On the change in volume per atom and distance to the site's neighbours of silicon-doped crystals

The table below lists the change in volume per atom and distance to the site's neighbours of 6 silicon-doped crystals. All values were calculated with PBEsol using the unnamed plane-wave code.

```
crystal       crystal structure                                                               defect  change in volume (%)  mean distance to neighbours (Å)
Al2GaB3N6                  P3m1                                           Si-doped, cell of 48 atoms                  2.10                             1.83
WB4                        Immm  Si-doped, +1.5% biaxial strain in the (001) plane, cell of 40 atoms                  0.72                             2.07
AlGa4InAs2P4                 Cm                                           Si-doped, cell of 36 atoms                  0.49                             2.39
ZnS                      P6_3mc                                           Si-doped, cell of 48 atoms                  0.53                             2.39
MgAlInSe4                   I-4                                           Si-doped, cell of 56 atoms                  0.81                             2.29
Cr23C6                    Fm-3m                                           Si-doped, cell of 29 atoms                  3.79                             2.25
```

The change in volume per atom and the distance to the site's neighbours are broadly related in the opposite sense, a larger change in volume per atom usually going with a smaller distance to the site's neighbours. Comparison of Si-doped MgAlInSe4 with Si-doped WB4 shows a departure from this pattern. The change in volume per atom of Si-doped MgAlInSe4 is larger (0.81 % compared with 0.72 %), whereas its distance to the site's neighbours is larger (2.29 Å compared with 2.07 Å).